Each row holds one of 9 crystals that contain yttrium. The columns give band gap, mean nearest-neighbour distance and formation energy. The values come from calculations with PBE in VASP 6.6.1.

| crystal | band gap (eV) | mean nearest-neighbour distance (Å) | formation energy (eV/atom) |
|---|---|---|---|
| YAl2BSb4 (P3m1) | 0.000 | 2.589 | 0.0816 |
| Y3GaC (Pm-3m) | 0.000 | 2.631 | -0.5271 |
| Ba2YTi3O8 (P4/mmm) | 0.000 | 2.141 | -3.0269 |
| Y2GaBBi4 (P3m1) | 0.000 | 2.750 | 0.1996 |
| YCoGe5 (P4/mmm) | 0.000 | 2.643 | -0.2396 |
| YNbSi2 (Pmn2_1) | 0.000 | 2.593 | -0.6995 |
| LuYSn6 (P4/mmm) | 0.000 | 3.313 | -0.3812 |
| Y3GaIn2N6 (P4mm) | 0.390 | 2.248 | -0.7156 |
| LaY2AlO6 (P3m1) | 3.015 | 2.195 | -3.1031 |

The formation energy ranges from -3.1031 eV/atom for LaY2AlO6 to 0.1996 eV/atom for Y2GaBBi4. The formation energy and the mean nearest-neighbour distance tend to rise together in this table. One exception is YAl2BSb4. Its formation energy of 0.0816 eV/atom exceeds the -0.5271 eV/atom of Y3GaC. Its mean nearest-neighbour distance, 2.589 Å, is nevertheless smaller than the 2.631 Å of Y3GaC.